Films that contain titanium: work function and density of states near the Fermi level

Listed here are 12 films that contain titanium and their work function and density of states near the Fermi level, each value calculated by CP2K 2026.2 with LDA.

| crystal | crystal structure | film | work function (eV) | DOS within 0.2 eV of the Fermi level (states/eV per atom) |
|---|---|---|---|---|
| TiAg(110) | P4/nmm | 4.1 Å | 4.20 | 1.25 |
| Ti2N(001) | rutile | 4.5 Å | 3.52 | 1.06 |
| TiMoSi2(010) | P2_1/m | 7.9 Å | 4.86 | 0.80 |
| ZrTiSi2(100) | Pmn2_1 | 3.7 Å | 4.27 | 0.73 |
| TiMo3C2N2(11-20) | P-3m1 | 4.3 Å | 4.32 | 0.64 |
| TiVSi4(110) | F222 | 4.0 Å | 4.23 | 0.63 |
| Ti2C(001) | Fd-3m | 8.6 Å | 3.96 | 0.61 |
| TiSi(010) | – | 9 Å, Si at the surface | 4.16 | 0.56 |
| TiGe2(010) | Fddd | 10.7 Å | 4.65 | 0.51 |
| TiNiSi4(11-20) | R-3m | 3.6 Å | 4.42 | 0.49 |
| TiNiSi2(100) | Pmn2_1 | 9.5 Å | 4.48 | 0.47 |
| TiO(010) | C2/m | 6.1 Å | 2.94 | 0.41 |

Work function and density of states near the Fermi level are not clearly related here. The largest work function belongs to TiMoSi2(010) (4.86 eV), the smallest work function to TiO(010) (2.94 eV). For TiAg(110) and TiSi(010), work function nearly matches (4.20 eV vs 4.16 eV), but density of states near the Fermi level does not (1.25 states/eV per atom vs 0.56 states/eV per atom). Work function averages 4.40 eV over the 6 crystals that contain silicon and 3.93 eV over the remaining ones.